This table collects calculated band gaps for 9 crystals of space group P-3m1, obtained with G0W0@LDA as implemented in ABINIT. Before these calculations, all structures had been relaxed with PBEsol. Mean atomic masses were obtained from the formulas, not from the calculations.

| crystal | mean atomic mass (u) | band gap (eV) |
|---|---|---|
| Cs2PdC2 | 79 | 2.347 |
| KTlBr2 | 101 | 4.944 |
| CaMg2As2 | 48 | 1.920 |
| Rb2PdC2 | 60 | 2.155 |
| Be2CdN2 | 32 | 2.506 |
| K2PdC2 | 42 | 1.971 |
| CaMg2Bi2 | 101 | 1.055 |
| SrMg2Sb2 | 76 | 1.476 |
| Sc2InN3 | 41 | 2.163 |

No clear connection between mean atomic mass and band gap appears in these data. Split by whether they contain magnesium, the crystals give mean values of band gap of 1.484 eV for the 3 that do and 2.681 eV for those that do not. The band gap rises steadily along K2PdC2 1.971 eV, Rb2PdC2 2.155 eV, Cs2PdC2 2.347 eV, where a single element is replaced by the next one down its group.